For 8 crystals that contain titanium, this entry gives bulk modulus and density as obtained from PBEsol calculations in the unnamed code.

```
crystal            bulk modulus (GPa)  density (g/cm³)
ZrTi2Zn3N6 (P31m)              196.92            5.884
ZrTiO4 (P6_3mc)                 88.63            2.066
Ti3C2N (I4/mmm)                280.51            5.193
TiRuMo2N4 (P3m1)               312.02            8.510
TiAl4Mo (C2/m)                 132.80            4.590
Ti3NbCN3 (Cm)                  298.49            6.178
SrTiNiAs2 (I-4m2)               72.11            5.847
TiNbCN (P3m1)                  277.47            6.590
```

In most cases, a crystal whose bulk modulus is higher also has a higher density. Against the trend, Ti3C2N combines a higher bulk modulus than ZrTi2Zn3N6 (280.51 GPa versus 196.92 GPa) with a lower density (5.193 g/cm³ versus 5.884 g/cm³). Another exception is formed by TiAl4Mo and SrTiNiAs2, since TiAl4Mo combines the higher bulk modulus (132.80 GPa, versus 72.11 GPa for SrTiNiAs2) with a density that is lower (4.590 g/cm³, versus 5.847 g/cm³). Of the crystals listed, TiRuMo2N4 has the highest density, 8.510 g/cm³, and ZrTiO4 the lowest, 2.066 g/cm³. Split by whether they contain nitrogen, the crystals give mean densities of 6.471 g/cm³ for the 5 that do and 4.168 g/cm³ for the others. Not all of these crystals need exist outside of calculations, since calculations of this kind do not show whether they can be made.